Crystals of three elements compared by minimum direct gap and effective hole mass

The table below lists the minimum direct gap and effective hole mass of 11 crystals of three elements, as calculated with TASK in GPAW. The crystal structures had been relaxed beforehand with another method, rev-vdW-DF2. The mean atomic mass follows from the formula of each crystal and is not among the calculated results.

| crystal | structure | minimum direct gap (eV) | mean atomic mass (u) | hole mass (mₑ) |
|---|---|---|---|---|
| WMoTe4 | P-6m2 | 1.0 | 132 | 0.54 |
| Pb2SeS | P4/nmm | 1.3 | 131 | 0.17 |
| MgPbSe2 | P3m1 | 2.4 | 97 | 1.04 |
| Sn2SeS | P2_1/m | 1.6 | 87 | 0.27 |
| BaSnO2 | P4mm | 1.7 | 72 | 1.04 |
| Ge2SeS | Pmn2_1 | 1.6 | 64 | 0.30 |
| WMo3S8 | P-6m2 | 1.7 | 61 | 0.73 |
| GeSnO2 | Cmc2_1 | 3.2 | 56 | 0.93 |
| MgSnS2 | P4mm | 2.0 | 52 | 0.78 |
| WMo3O8 | P-6m2 | 1.6 | 50 | 0.56 |
| ZnGeO2 | Cmc2_1 | 3.1 | 43 | 0.75 |

- Dividing the table into the 5 crystals that contain sulfur and those that do not gives mean effective hole mass values of 0.45 mₑ and 0.81 mₑ respectively.
- As a rule, though not always, the crystals whose effective hole mass is larger are also those whose minimum direct gap is larger.
- An exception is BaSnO2: its effective hole mass is larger than that of ZnGeO2 (1.04 mₑ against 0.75 mₑ), yet its minimum direct gap is smaller (1.7 eV against 3.1 eV).